I calculated the mean nearest-neighbour distance, density and Young's modulus of 8 crystals of space group Cm that contain carbon with PET-OMat-S in UPET and list the results in the table below.

| crystal | mean nearest-neighbour distance (Å) | density (g/cm³) | Young's modulus (GPa) |
|---|---|---|---|
| Ta4WMoC2N4 | 2.220 | 13.859 | 557.71 |
| Hf2Ta3CN4 | 2.189 | 14.216 | 315.33 |
| Hf2Ta2NbCN4 | 2.179 | 12.836 | 305.69 |
| TiTa3Nb2C3 | 2.177 | 10.764 | 253.18 |
| Si8Ge5C3 | 2.137 | 3.804 | 140.03 |
| Si3Ge4Sn2C | 2.291 | 4.785 | 95.07 |
| Si2Ge2PbC | 2.232 | 5.651 | 83.13 |
| GePb2C | 2.434 | 8.460 | 29.29 |

I find the highest Young's modulus for Ta4WMoC2N4 and the lowest for GePb2C, at 557.71 GPa and 29.29 GPa respectively. I observe a tendency for the Young's modulus to increase along with the density, with some exceptions. An exception is found for GePb2C and Si8Ge5C3: the density of GePb2C is higher (8.460 g/cm³ against 3.804 g/cm³), yet its Young's modulus is lower (29.29 GPa against 140.03 GPa). Averaged over the 3 crystals that contain nitrogen, the Young's modulus is 392.91 GPa. The remaining crystals average 120.14 GPa.